Here 8 single layers appear with their electron affinity, band gap and ionisation energy, each computed with HSE06 using VASP 6.6.1. The calculations start from structures already relaxed with PBEsol.

```
crystal	electron affinity (eV)	band gap (eV)	ionisation energy (eV)
ZnCdF4	4.2	6.31	10.461
InClO	4.4	4.26	8.703
CrFeBr6	5.1	2.46	7.532
Sc2SeS2	4.7	2.22	6.970
Cr3CoS4Br4	5.6	1.04	6.637
HfSn2Se6	5.5	1.10	6.627
InSb2Se4Br	4.2	1.72	5.959
ZnGa2S4	3.4	2.41	5.847
```

A higher ionisation energy tends to go with a larger band gap. Cr3CoS4Br4 breaks the pattern relative to ZnGa2S4. Its ionisation energy is higher (6.637 eV against 5.847 eV), and still its band gap is smaller (1.04 eV against 2.41 eV). Averaged over the 3 crystals that contain sulfur, the ionisation energy is 6.485 eV. The remaining crystals average 7.856 eV.